## Table: minimum direct gaps of crystals that contain tellurium

For 10 crystals that contain tellurium, the minimum direct gaps were calculated with PBE0@PBE using GPAW 26.7.0. The results are tabulated below. Before these runs, the structures had been relaxed using rVV10. Unlike the other columns, the mean atomic mass followed directly from the formula.

```
crystal,structure,mean atomic mass (u),minimum direct gap (eV)
WMoTe4,P-6m2,132,2.0
Ge3SnTe2Se2,Pm,94,1.6
GaAsP2Te6,R3,97,1.4
WMoTe4,C2/m,132,2.0
WMoTe4,Pmma,132,1.9
W3MoTe8,P-6m2,139,2.0
Ge7SnTe8,Cm,103,1.4
WTe2,R3m,146,2.1
MoTe2,P6_3/mmc,117,2.1
Ge4TeSe2S,Pm,76,1.8
```

The mean minimum direct gap was 2.0 eV among the 5 crystals that contain molybdenum and 1.7 eV among the rest. A larger minimum direct gap tended to go with a higher mean atomic mass in this table. MoTe2 and W3MoTe8 were one exception. Although MoTe2 had the larger minimum direct gap (2.1 eV, against 2.0 eV for W3MoTe8), its mean atomic mass of 117 u was lower than the 139 u of W3MoTe8.